# Films with (110) faces: ionisation energy, minimum direct gap and electron affinity

The table below lists the ionisation energy, minimum direct gap and electron affinity of 8 films with (110) faces. I calculated all values with PBE+D3 in CP2K. The crystal structures come from an earlier relaxation with PBEsol.

<table>
<tr><th>crystal</th><th>crystal structure</th><th>film</th><th>ionisation energy (eV)</th><th>minimum direct gap (eV)</th><th>electron affinity (eV)</th></tr>
<tr><td>Na2BrCl(110)</td><td>P4/mmm</td><td>14.4 Å</td><td>6.694</td><td>4.7</td><td>2.046</td></tr>
<tr><td>Cs2RbI3(110)</td><td>I4/mmm</td><td>11.3 Å</td><td>5.233</td><td>3.8</td><td>1.424</td></tr>
<tr><td>MgZnO2(110)</td><td>P4/mmm</td><td>6.4 Å</td><td>4.593</td><td>2.7</td><td>3.371</td></tr>
<tr><td>GaP(110)</td><td>zinc blende</td><td>9.6 Å</td><td>5.359</td><td>1.7</td><td>4.406</td></tr>
<tr><td>AlN(110)</td><td>–</td><td>9 Å, Al at the surface</td><td>4.634</td><td>1.1</td><td>3.533</td></tr>
<tr><td>InCuSe2(110)</td><td>I-42d</td><td>8.2 Å</td><td>4.969</td><td>0.7</td><td>4.264</td></tr>
<tr><td>Al2GaN3(110)</td><td>–</td><td>9 Å, Ga at the surface</td><td>4.568</td><td>0.4</td><td>4.164</td></tr>
<tr><td>InAs(110)</td><td>zinc blende</td><td>19.4 Å</td><td>4.792</td><td>0.4</td><td>4.422</td></tr>
</table>

As a rule, where the minimum direct gap is larger, the electron affinity is smaller. Among the exceptions I count GaP(110) and Al2GaN3(110). Here the crystal with the larger minimum direct gap, GaP(110) (1.7 eV against 0.4 eV), has the larger electron affinity (4.406 eV against 4.164 eV).